For 11 crystals of four elements, the elastic constant C12, volume per atom and elastic constant C13 were calculated with PBEsol using the unnamed code. The values are given below.

```
crystal               C12 (GPa)  volume per atom (Å³)  C13 (GPa)
TaNb4CN4 (P3m1)             227                  10.8        140
Al5Ni2PtRu2 (P4/mmm)        169                  12.9        141
Sc2GaInO6 (P-6m2)           168                  11.9        123
Hf2TaC2N (P-3m1)            140                  11.5        176
AlNiRuMo (P4mm)             129                  13.1        192
MgZr2BrN3 (P4/mmm)          105                  14.1         46
AlGa3P2N2 (P3m1)             82                  15.5         62
Al3In2AsP4 (R3m)             50                  22.8         42
Ba2Ag2BiP (P-6m2)            48                  28.7         25
Ce2BeAs2Te (P-6m2)           31                  30.8         37
GaInHgTe4 (I-4)              24                  32.5         22
```

A higher elastic constant C12 mostly goes together with a smaller volume per atom in this table. An exception is found for Al5Ni2PtRu2 and Hf2TaC2N: Al5Ni2PtRu2 has the higher elastic constant C12 of the two (169 GPa against 140 GPa), yet its volume per atom is larger (12.9 Å³ against 11.5 Å³). In terms of volume per atom, GaInHgTe4 comes out on top with 32.5 Å³, and TaNb4CN4 at the bottom with 10.8 Å³. Of the crystals listed, 4 contain nitrogen. Their mean volume per atom is 13.0 Å³, against 21.8 Å³ for the remainder.